### Table: ionisation energy, minimum direct gap and electron affinity for films with (11-20) faces

Here we collect 8 films with (11-20) faces and their ionisation energy, minimum direct gap and electron affinity. Every value was calculated with r2SCAN+D3(BJ)-ATM, using the unnamed code. We relaxed the structures with r2SCAN first and then ran the calculations on them.

```
crystal             crystal structure   film  ionisation energy (eV)  minimum direct gap (eV)  electron affinity (eV)
LiNbO2(11-20)                P6_3/mmc  7.2 Å                     3.0                      0.5                   2.482
Cd3Hg2Se2S3(11-20)                R3m  6.4 Å                     5.8                      1.5                   4.290
GaInS3(11-20)                     R3c  6.4 Å                     6.5                      1.6                   4.896
AlGa4As5(11-20)                   R3m  8.0 Å                     5.3                      1.8                   3.965
ZnCdSe2(11-20)                   P3m1  6.2 Å                     6.1                      2.4                   3.728
AlGa2AsP2(11-20)                 P3m1  3.9 Å                     5.9                      2.4                   3.636
Zn4SeS3(11-20)                   P3m1  9.6 Å                     6.2                      2.9                   3.324
TiO2(11-20)                    P6_222  6.7 Å                     7.2                      3.2                   4.003
```

There is a rough trend that the minimum direct gap is larger where the ionisation energy is higher. The trend breaks for GaInS3(11-20) and AlGa2AsP2(11-20). GaInS3(11-20) has an ionisation energy of 6.5 eV and AlGa2AsP2(11-20) one of 5.9 eV, yet the minimum direct gap is 1.6 eV for GaInS3(11-20) and 2.4 eV for AlGa2AsP2(11-20), so smaller for GaInS3(11-20). TiO2(11-20) comes out with the highest ionisation energy, at 7.2 eV, while LiNbO2(11-20) has the lowest ionisation energy, at 3.0 eV.